### Computed distance to the site's neighbours and change in volume per atom of cobalt-doped crystals

The distance to the site's neighbours and change in volume per atom shown here were obtained from PET-OMat-S calculations in UPET 0.3.1 for 10 cobalt-doped crystals.

| crystal | crystal structure | defect | mean distance to neighbours (Å) | change in volume (%) |
|---|---|---|---|---|
| Si5Sn | P3m1 | Co-doped, cell of 24 atoms | 2.222 | -2.16 |
| Ni3S4 | Fd-3m | Co-doped, cell of 28 atoms | 2.246 | -0.38 |
| AlFe3 | Fm-3m | Co-doped, cell of 32 atoms | 2.472 | 0.11 |
| Rh3Si2 | P-3m1 | Co-doped, cell of 30 atoms | 2.641 | -0.97 |
| PtRu | R-3m | Co-doped, +1% biaxial strain in the (0001) plane, cell of 32 atoms | 2.735 | -0.28 |
| CuAu3 | P4/mmm | Co-doped, cell of 32 atoms | 2.774 | -0.04 |
| Hg2Pt | P4/mmm | Co-doped, cell of 24 atoms | 2.807 | -1.60 |
| Y2NiPtBi2 | R3m | Co-doped, cell of 24 atoms | 2.809 | -0.29 |
| YAlPd | P-62m | Co-doped, cell of 27 atoms | 2.827 | -1.22 |
| Ag | hcp | Co-doped, cell of 36 atoms | 2.883 | -0.90 |

- The largest change in volume per atom in the table was found for Co-doped AlFe3, at 0.11 %, while the smallest change in volume per atom was that of Co-doped Si5Sn, at -2.16 %.
- Within this set of crystals, distance to the site's neighbours and change in volume per atom showed no clear connection.
- For Co-doped Si5Sn and Co-doped Ni3S4, the distance to the site's neighbours was nearly equal, 2.222 Å against 2.246 Å, yet the change in volume per atom differed clearly, -2.16 % against -0.38 %.